# Lattice parameter a and density of crystals of space group Pmm2 that contain phosphorus

Below are calculated lattice parameter a and density for 10 crystals of space group Pmm2 that contain phosphorus. Method: r2SCAN+rVV10, program: VASP 6.6.1.

```json
[
  {"crystal": "FeCoPCl", "a (Å)": 3.54, "density (g/cm³)": 4.7},
  {"crystal": "GaInAsP", "a (Å)": 4.05, "density (g/cm³)": 5.0},
  {"crystal": "In4SbAsP2", "a (Å)": 4.31, "density (g/cm³)": 5.3},
  {"crystal": "BaPbPCl", "a (Å)": 4.32, "density (g/cm³)": 5.4},
  {"crystal": "FeCoPBr", "a (Å)": 3.59, "density (g/cm³)": 5.4},
  {"crystal": "FeCoPI", "a (Å)": 3.70, "density (g/cm³)": 6.1},
  {"crystal": "TaNbP2", "a (Å)": 3.32, "density (g/cm³)": 8.8},
  {"crystal": "TaRuP2", "a (Å)": 3.20, "density (g/cm³)": 9.9},
  {"crystal": "Ta2WMoP4", "a (Å)": 3.27, "density (g/cm³)": 10.6},
  {"crystal": "Ta2ReMoP4", "a (Å)": 3.26, "density (g/cm³)": 10.7}
]
```

Crystals with a larger lattice parameter a mostly have a lower density, though not in every case. This does not hold for BaPbPCl and FeCoPCl, though: the lattice parameter a of BaPbPCl is larger (4.32 Å compared with 3.54 Å), yet its density is higher than that of FeCoPCl (5.4 g/cm³ compared with 4.7 g/cm³). Averaged over the 4 crystals that contain tantalum, the lattice parameter a is 3.26 Å. For the rest it is 3.92 Å.